**Electron affinity, ionisation energy and minimum direct gap, films with (11-20) faces**

Electron affinity, ionisation energy and minimum direct gap of 13 films with (11-20) faces, from PBEsol calculations in GPAW 26.7.0. Crystal structures relaxed with r2SCAN before these calculations.

\begin{tabular}{lrrrrr}
\hline
crystal & crystal structure & film & electron affinity (eV) & ionisation energy (eV) & minimum direct gap (eV) \\
\hline
Si3Ge2SnC2(11-20) & P3m1 & 9.0 Å & 4.6 & 4.7 & 0.2 \\
In2SbAs(11-20) & R3m & 6.7 Å & 4.4 & 4.7 & 0.6 \\
AlInAsP(11-20) & P3m1 & 6.2 Å & 4.3 & 5.4 & 1.4 \\
HgCdTe2(11-20) & R3m & 9.4 Å & 4.2 & 5.1 & 1.0 \\
Cd2TeSe(11-20) & P3m1 & 6.7 Å & 3.9 & 5.6 & 1.7 \\
AlSb(11-20) & wurtzite & 8.7 Å & 3.8 & 5.1 & 1.4 \\
GaInAs2(11-20) & P3m1 & 8.3 Å & 3.8 & 5.1 & 1.3 \\
Ga3InSb2As2(11-20) & P3m1 & 8.6 Å & 3.7 & 4.8 & 1.1 \\
Al2SbP(11-20) & R3m & 4.1 Å & 3.7 & 5.6 & 1.9 \\
MgZnO2(11-20) & P3m1 & 4.9 Å & 3.5 & 5.7 & 2.2 \\
Mg2TeSe(11-20) & – & 8 Å, Te at the surface & 3.4 & 6.1 & 2.7 \\
YTlS2(11-20) & R-3m & 4.0 Å & 3.1 & 5.5 & 2.4 \\
NaTaN2(11-20) & R-3m & 9.3 Å & 2.4 & 3.9 & 1.5 \\
\hline
\end{tabular}

The largest electron affinity belongs to Si3Ge2SnC2(11-20) at 4.6 eV, the smallest electron affinity to NaTaN2(11-20) at 2.4 eV. Mostly, a crystal with a larger minimum direct gap has a smaller electron affinity. For Cd2TeSe(11-20) the minimum direct gap is larger than for Ga3InSb2As2(11-20) (1.7 eV, 1.1 eV), but the electron affinity is larger (3.9 eV, 3.7 eV).